Listed below are 15 elemental crystals with their density of states near the Fermi level, mean nearest-neighbour distance and Fermi velocity. All values were calculated with MS2, using GPAW.

| crystal | structure | DOS within 0.2 eV of the Fermi level (states/eV per atom) | mean nearest-neighbour distance (Å) | mean Fermi velocity (×10⁵ m/s) |
|---|---|---|---|---|
| Ti | bcc | 2.286 | 2.8141 | 3.0 |
| Fe | hcp | 1.156 | 2.3854 | 3.7 |
| Hf | hcp | 0.732 | 3.0934 | 3.9 |
| Pt | hcp | 1.663 | 2.7158 | 4.2 |
| Rh | fcc | 1.185 | 2.6843 | 6.4 |
| Pt | bcc | 0.884 | 2.6965 | 7.5 |
| Ir | fcc | 0.864 | 2.7001 | 8.2 |
| Mo | bcc | 0.588 | 2.7198 | 8.2 |
| Cu | fcc | 0.295 | 2.5183 | 11.0 |
| Al | P6_3/mmc | 0.397 | 2.8380 | 13.2 |
| Ge | I4_1/amd | 0.381 | 2.6450 | 13.9 |
| Cd | hcp | 0.214 | 2.9362 | 14.5 |
| Al | fcc | 0.385 | 2.8421 | 15.1 |
| Te | Pm-3m | 0.558 | 3.1333 | 15.8 |
| Bi | Pm-3m | 0.521 | 3.2158 | 17.6 |

Broadly, as the Fermi velocity rises here, the density of states near the Fermi level falls. Te and Cu are an exception. The Fermi velocity of Te, 15.8 ×10⁵ m/s, exceeds that of Cu, 11.0 ×10⁵ m/s, yet the density of states near the Fermi level of Te is higher: 0.558 states/eV per atom against 0.295 states/eV per atom. Ti has the highest density of states near the Fermi level in the table, at 2.286 states/eV per atom, and Cd the lowest, at 0.214 states/eV per atom.